Calculated values (LDA, GPAW) of the transverse speed of sound and Young's modulus are tabulated for 10 crystals that contain selenium. Mean atomic masses are taken from the formulas, not from the calculations.

```
crystal      structure  mean atomic mass (u)  transverse speed of sound (km/s)  Young's modulus (GPa)
TiSiSe          P4/nmm                    52                               4.2                 237.06
MgSe         rock salt                    52                               3.3                 115.91
LiAlSe2           R-3m                    48                               3.1                 101.51
MgPb3Se4         Pm-3m                   120                               2.1                  82.92
Al2CdSe4           I-4                    69                               2.2                  55.99
NaLiSe          P4/nmm                    36                               2.6                  55.45
ZnHgSe2           P3m1                   106                               1.7                  54.29
Na2Se     antifluorite                    42                               2.4                  41.88
MgHgSe2          P-4m2                    96                               1.6                  40.81
Na3BiSe4         I-43m                    74                               1.0                  15.45
```

A higher transverse speed of sound tends to go with a higher Young's modulus, though not in every case. Against the tendency, the Young's modulus of NaLiSe is lower than that of MgPb3Se4 (55.45 GPa against 82.92 GPa), although NaLiSe has the higher transverse speed of sound (2.6 km/s against 2.1 km/s). The highest transverse speed of sound in the table is found for TiSiSe (4.2 km/s), the lowest for Na3BiSe4 (1.0 km/s).